### Density, formation energy and maximum atomic spin moment of crystals that contain copper

Table 1 gives calculated values of density, formation energy and maximum atomic spin moment for 10 crystals that contain copper. The calculations used PBE and were run in VASP 6.6.1.

| crystal | density (g/cm³) | formation energy (eV/atom) | max. spin moment of an atom (μB) |
|---|---|---|---|
| MgCu4O5 (R3m) | 5.1 | -0.87 | 0.3 |
| NiCu2Se3 (P-6m2) | 5.9 | -0.10 | 0.4 |
| Zn6CuO7 (Imm2) | 5.5 | -1.26 | 0.6 |
| AlGa2InCu2O8 (Pm) | 5.7 | -1.52 | 0.6 |
| Co2Cu (C2/m) | 8.9 | 0.12 | 1.6 |
| CoCu2 (C2/m) | 8.8 | 0.15 | 1.6 |
| CoNiCu2 (Cmmm) | 8.9 | 0.13 | 1.7 |
| FeCu3Sb2 (P4mm) | 8.2 | 0.12 | 2.6 |
| FeCu3 (P4/mmm) | 8.6 | 0.08 | 2.6 |
| SmGa3Cu (I-4m2) | 7.3 | -0.44 | 5.4 |

In most cases, a higher formation energy goes with a higher density. MgCu4O5 runs against this tendency when compared with AlGa2InCu2O8. Its formation energy is higher, with -0.87 eV/atom as opposed to -1.52 eV/atom. Its density, however, is lower, with 5.1 g/cm³ as opposed to 5.7 g/cm³. The mean density is 5.4 g/cm³ over the 3 crystals that contain oxygen. Over all other crystals it is 8.1 g/cm³.

A slight overestimate of volume is typical for PBE. The corresponding densities are slightly underestimated.